This table contains the bulk modulus, mean nearest-neighbour distance and density of 9 crystals of space group Pm. All values were obtained from calculations with PET-OMAD-S in UPET 0.3.1.

```
crystal      bulk modulus (GPa)  mean nearest-neighbour distance (Å)  density (g/cm³)
AlGa2InSb4                48.16                                 2.67            5.301
HfTi2TaSi8               139.73                                 2.51            6.463
NaLaAl2As2                44.14                                 2.68            4.243
KLaAl2As2                 24.36                                 2.74            3.468
Zn2Cd4Se3S3               58.32                                 2.46            5.169
In8As7P                   55.26                                 2.61            5.484
Mg2Hg2Te3Se               38.25                                 2.70            5.849
Mg5Zn5Au2                 53.77                                 2.73            6.585
RbLaAl2As2                25.55                                 2.76            3.724
```

Of the crystals in the table, HfTi2TaSi8 has the highest bulk modulus (139.73 GPa) and KLaAl2As2 the lowest (24.36 GPa). As a general tendency, rather than a rule, the crystals with a higher bulk modulus are those with a smaller mean nearest-neighbour distance. Compared with NaLaAl2As2, Mg5Zn5Au2 has the higher bulk modulus (53.77 GPa against 44.14 GPa) and nevertheless the larger mean nearest-neighbour distance (2.73 Å against 2.68 Å), contrary to the tendency. In the sequence NaLaAl2As2 44.14 GPa, KLaAl2As2 24.36 GPa, RbLaAl2As2 25.55 GPa, where only one element changes down a group, the bulk modulus rises at some steps and falls at others. Separating the 3 crystals that contain lanthanum from the remainder gives mean values of the bulk modulus of 31.35 GPa and 65.58 GPa, respectively.